Listed: density of states near the Fermi level, maximum atomic spin moment and degree of spin polarisation near the Fermi level of 11 crystals of three elements, computed with vdW-DF-cx in SIESTA 5.4.2. Relaxation of the structures was done earlier, with PBEsol, a different method. The mean atomic mass is given by the chemical formula alone and was not calculated.

\begin{tabular}{lrrrr}
\hline
crystal & DOS within 0.2 eV of the Fermi level (states/eV per atom) & max. spin moment of an atom (μB) & mean atomic mass (u) & degree of spin polarisation (\%) \\
\hline
Fe2CoNi (Heusler) & 1.5 & 2.7 & 57.3 & 80 \\
Co2CuAg (Cm) & 0.9 & 1.6 & 72.3 & 63 \\
Fe2NiPt (R-3m) & 0.9 & 2.7 & 91.4 & 60 \\
BaTi3O6 (P4/mmm) & 0.4 & 1.5 & 37.7 & 60 \\
CoNiPt2 (Cmmm) & 1.3 & 1.8 & 126.9 & 58 \\
Fe6PdPt (P4/mmm) & 1.1 & 2.7 & 79.6 & 55 \\
Fe2Co3Ni3 (P4mm) & 0.8 & 2.7 & 58.1 & 51 \\
Fe2TeSe (Pmmn) & 1.0 & 1.8 & 79.6 & 36 \\
Fe6CuPt (P4/mmm) & 1.2 & 2.5 & 74.2 & 29 \\
Fe5CoNi2 (Cmm2) & 1.0 & 2.6 & 56.9 & 18 \\
Nb4CrN5 (I4/mmm) & 0.4 & 2.5 & 49.4 & 8 \\
\hline
\end{tabular}

Fe2CoNi has the highest degree of spin polarisation near the Fermi level in the table, at 80 %. Nb4CrN5 has the lowest, at 8 %. In this table, the degree of spin polarisation near the Fermi level does not follow the density of states near the Fermi level in any clear way.